# Values of electron affinity, ionisation energy and band gap for films with (111) faces that contain tin

Calculations with PBEsol in VASP gave electron affinity, ionisation energy and band gap for 6 films with (111) faces that contain tin. The table collects the results.

| crystal | crystal structure | film | electron affinity (eV) | ionisation energy (eV) | band gap (eV) |
|---|---|---|---|---|---|
| Cs2SnI6(111) | Fm-3m | 13.3 Å | 5.364 | 5.619 | 0.25 |
| Sn(111) | diamond | 7.6 Å, H-capped | 4.384 | 4.667 | 0.28 |
| Mg2Sn(111) | antifluorite | 7.8 Å | 3.109 | 3.553 | 0.44 |
| Cs2SnBr6(111) | Fm-3m | 18.7 Å | 4.810 | 6.240 | 1.43 |
| Cs2SnCl6(111) | Fm-3m | 17.9 Å | 4.105 | 6.821 | 2.72 |
| SnF2(111) | fluorite | 16.7 Å | 2.603 | 5.610 | 3.01 |

The band gap ranges from 0.25 eV for Cs2SnI6(111) to 3.01 eV for SnF2(111). Crystals with a larger electron affinity mostly have a smaller band gap. The rule has exceptions. Compare Cs2SnBr6(111) with Sn(111). The electron affinity of Cs2SnBr6(111) is larger: 4.810 eV against 4.384 eV. The band gap of Cs2SnBr6(111) is larger: 1.43 eV against 0.28 eV.